**Table of maximum gap near the Fermi level, distance to the site's neighbours, maximum atomic spin moment and change in volume per atom for zinc-doped crystals**

The table below gives the maximum gap near the Fermi level, distance to the site's neighbours, maximum atomic spin moment and change in volume per atom of 11 zinc-doped crystals, as calculated with PBEsol in Quantum ESPRESSO.

| crystal | crystal structure | defect | max. gap near the Fermi level (eV) | mean distance to neighbours (Å) | max. spin moment of an atom (μB) | change in volume (%) |
|---|---|---|---|---|---|---|
| SrMnSbF | P4/nmm | Zn-doped, cell of 32 atoms | 0.3 | 2.8526 | 3.63 | 0.307 |
| Mg2VBr6 | P-31m | Zn-doped, cell of 27 atoms | 0.7 | 2.6156 | 2.47 | -0.844 |
| MgMnO3 | R-3 | Zn-doped, cell of 40 atoms | 1.8 | 2.1218 | 2.37 | 0.084 |
| Li4CrMoO8 | Amm2 | Zn-doped, cell of 28 atoms | 2.4 | 2.0256 | 0.67 | 0.685 |
| ScAl2GaN4 | P3m1 | Zn-doped, cell of 32 atoms | 2.7 | 2.0255 | 0.25 | 0.607 |
| LaAlO3 | Cmcm | Zn-doped, cell of 30 atoms | 3.9 | 1.9065 | 0.18 | 0.281 |
| La2ScAlO6 | R-3 | Zn-doped, cell of 40 atoms | 4.0 | 2.0137 | 0.16 | 1.278 |
| YGa3N4 | P-43m | Zn-doped, cell of 32 atoms | 1.4 | 2.0044 | 0.13 | -2.789 |
| ScAlO3 | R32 | Zn-doped, cell of 40 atoms | 4.3 | 2.0956 | 0.10 | 1.231 |
| YCuO2 | R-3m | Zn-doped, cell of 28 atoms | 1.7 | 1.9367 | 0.09 | 0.429 |
| LaCuO2 | R-3m | Zn-doped, cell of 32 atoms | 2.1 | 1.8373 | 0.08 | 0.422 |

At the upper end of the range in maximum atomic spin moment stands Zn-doped SrMnSbF, with 3.63 μB. At the lower end stands Zn-doped LaCuO2, with 0.08 μB. Crystals with a larger maximum atomic spin moment tend, on the whole, to have a larger distance to the site's neighbours as well. Compare Zn-doped LaAlO3 and Zn-doped ScAlO3: the maximum atomic spin moment is larger for Zn-doped LaAlO3 (0.18 μB against 0.10 μB), whereas the distance to the site's neighbours of Zn-doped LaAlO3 is smaller (1.9065 Å against 2.0956 Å). This does not follow the tendency. The mean maximum atomic spin moment is 0.17 μB for the 4 crystals that contain aluminium, as against 1.35 μB for the rest of the table.